# Data on films that contain silicon: band gap, ionisation energy and electron affinity

Listed here are 16 films that contain silicon together with their band gap, ionisation energy and electron affinity, which were computed with PBE+D3(BJ) using CP2K 2026.2. Each structure entered these calculations after a prior relaxation with PBEsol.

| crystal | crystal structure | film | band gap (eV) | ionisation energy (eV) | electron affinity (eV) |
|---|---|---|---|---|---|
| SiC(10-10) | P6_3mc | 10.7 Å, H-capped | 2.671 | 4.87 | 2.20 |
| MgSiN2(110) | I-42d | 8.1 Å | 2.513 | 5.39 | 2.88 |
| NaAlSi(100) | P4/nmm | 4.1 Å | 0.412 | 3.39 | 2.98 |
| SiGe3Sn2(010) | Cm | 6.3 Å, H-capped | 1.339 | 4.75 | 3.42 |
| ZnSiCS(11-20) | R3m | 6.6 Å | 1.117 | 4.87 | 3.75 |
| SiGeO4(001) | P2_1/c | 4.7 Å | 4.254 | 8.27 | 4.01 |
| Si3N4(0001) | P6_3/m | 7.3 Å | 1.948 | 5.98 | 4.03 |
| Si2Ge4Sn3C(100) | Imm2 | 4.0 Å | 0.430 | 4.51 | 4.08 |
| Si2GeSnC2(11-20) | P3m1 | 3.5 Å | 0.571 | 4.77 | 4.20 |
| Si4Ge2SnC3(11-20) | P3m1 | 3.5 Å | 0.774 | 4.99 | 4.22 |
| ZnSiP2(11-20) | P3m1 | 3.7 Å | 1.577 | 5.81 | 4.24 |
| Si2GeC(100) | Pmn2_1 | 8.2 Å | 0.266 | 4.73 | 4.46 |
| SiC3(11-20) | R3m | 5.6 Å | 0.426 | 4.92 | 4.49 |
| SiO2(0001) | P3_221 | 5.5 Å | 3.511 | 8.32 | 4.81 |
| In2Si2O7(110) | C2/m | 5.2 Å | 2.061 | 7.38 | 5.32 |
| SnSiO4(010) | Cmmm | 12.9 Å | 1.562 | 7.24 | 5.67 |

In general, a higher ionisation energy goes along with a larger band gap in this set. The tendency does not hold for every pair. SnSiO4(010) has the higher ionisation energy (7.24 eV against 4.87 eV for SiC(10-10)), yet its band gap of 1.562 eV is smaller than that of SiC(10-10), at 2.671 eV. The ionisation energy ranges from 3.39 eV for NaAlSi(100) up to 8.32 eV for SiO2(0001).